### Calculated change in volume per atom and maximum gap near the Fermi level of point defects in crystals that contain tantalum

The table below lists the change in volume per atom and maximum gap near the Fermi level of 11 point defects in crystals that contain tantalum, calculated with r2SCAN+D3(BJ)-ATM in the unnamed plane-wave code.

| crystal | crystal structure | defect | change in volume (%) | max. gap near the Fermi level (eV) |
|---|---|---|---|---|
| Sr2TaAlO6 | Fm-3m | 8.33% S | 8.71 | 3.1 |
| Ca2Ta2O7 | Fd-3m | S-doped, cell of 44 atoms | 2.66 | 2.2 |
| Mg2TaN3 | C2/m | Sn-doped, cell of 36 atoms | 0.90 | 1.9 |
| ScTaO4 | Pnc2 | Hf-doped, cell of 24 atoms | 0.39 | 3.9 |
| TaVO5 | P2_1/m | 5% N | 0.24 | 0.7 |
| CaTa4O11 | P6_322 | Nb-doped, cell of 32 atoms | 0.04 | 3.9 |
| LaTaO4 | Cmc2_1 | Sn-doped, cell of 24 atoms | -0.14 | 3.1 |
| Ta2O5 | Cmmm | Au-doped, cell of 28 atoms | -0.23 | 1.0 |
| LiTaO3 | R3c | 25% Ga | -0.55 | 3.7 |
| K2TaNbO6 | P4/mmm | W-doped, cell of 40 atoms | -0.62 | 1.8 |
| YTaO4 | P2/c | Sc-doped, cell of 24 atoms | -1.39 | 4.6 |

At the two ends of the range in maximum gap near the Fermi level are TaVO5 with 5% N, with 0.7 eV, and Sc-doped YTaO4, with 4.6 eV. In this table, the maximum gap near the Fermi level shows no clear dependence on the change in volume per atom.